I computed the maximum zone-centre phonon frequency without LO shift and estimated Vickers hardness of 7 crystals that contain antimony at the WC level with SIESTA 5.4.2, and the table below summarizes the values.

```
crystal,"max. phonon at Γ, no LO shift (cm⁻¹)",estimated Vickers hardness (GPa)
B2SbAs (P3m1),662,14.94
Al2SbAs (P3m1),356,4.84
AlSb (wurtzite),322,4.34
AlIn2SbAs2 (Imm2),337,4.17
In3SbP2 (I-4m2),299,3.92
In4Sb3P (P-4m2),276,3.35
InSb (zinc blende),180,3.10
```

Of the crystals in the table, B2SbAs has the highest maximum zone-centre phonon frequency without LO shift (662 cm⁻¹) and InSb the lowest (180 cm⁻¹). There is a general tendency for the estimated Vickers hardness to be higher when the maximum zone-centre phonon frequency without LO shift is higher. This does not hold for AlIn2SbAs2 and AlSb. Although the maximum zone-centre phonon frequency without LO shift of AlIn2SbAs2 is higher (337 cm⁻¹ compared with 322 cm⁻¹), its estimated Vickers hardness of 4.17 GPa is lower than the 4.34 GPa of AlSb. I find a mean maximum zone-centre phonon frequency without LO shift of 452 cm⁻¹ for the 3 crystals that contain arsenic, and 269 cm⁻¹ for the rest.